**Crystals of space group P3m1: lattice parameter a, maximum zone-centre phonon frequency without LO shift and minimum optical phonon frequency**

Using PET-OMAD-S+D3(BJ) in UPET 0.3.1, lattice parameter a, maximum zone-centre phonon frequency without LO shift and minimum optical phonon frequency were calculated for 16 crystals of space group P3m1, and the table gives the results.

| crystal | a (Å) | max. phonon at Γ, no LO shift (cm⁻¹) | min. optical phonon at Γ (cm⁻¹) |
|---|---|---|---|
| Al4TeSe2S | 3.7302 | 458.48 | −27 |
| HgCdSe2 | 4.2695 | 191.47 | 18 |
| Mg3Te2Se | 4.3900 | 310.62 | 18 |
| MgCd5Se6 | 4.2415 | 300.51 | 19 |
| Bi2TeSe | 4.2357 | 160.41 | 24 |
| Mg2ZnCdTe4 | 4.4205 | 286.23 | 25 |
| Zn2Cd2TeS3 | 3.9716 | 334.60 | 28 |
| W2Te3Se | 3.3958 | 279.26 | 31 |
| ZnCdTe2 | 4.3592 | 189.22 | 31 |
| AlGa2As3 | 3.9685 | 369.30 | 51 |
| Zn2NCl | 3.3880 | 606.21 | 56 |
| YAgSe2 | 4.1120 | 221.45 | 70 |
| Zn2IN | 3.5585 | 633.46 | 75 |
| Sc2Al3GaN6 | 2.9727 | 769.25 | 106 |
| YAlO3 | 3.3091 | 717.59 | 146 |
| YScAlN3 | 3.1489 | 690.02 | 149 |

Crystals with a higher maximum zone-centre phonon frequency without LO shift mostly have a smaller lattice parameter a, though not without exceptions. Mg2ZnCdTe4 runs against this: its maximum zone-centre phonon frequency without LO shift is higher than that of Bi2TeSe (286.23 cm⁻¹ against 160.41 cm⁻¹), yet its lattice parameter a, 4.4205 Å, is larger than the 4.2357 Å of Bi2TeSe. Reading the table: each phonon frequency listed with a minus sign is imaginary. Where one appears, the structure is not stable as given.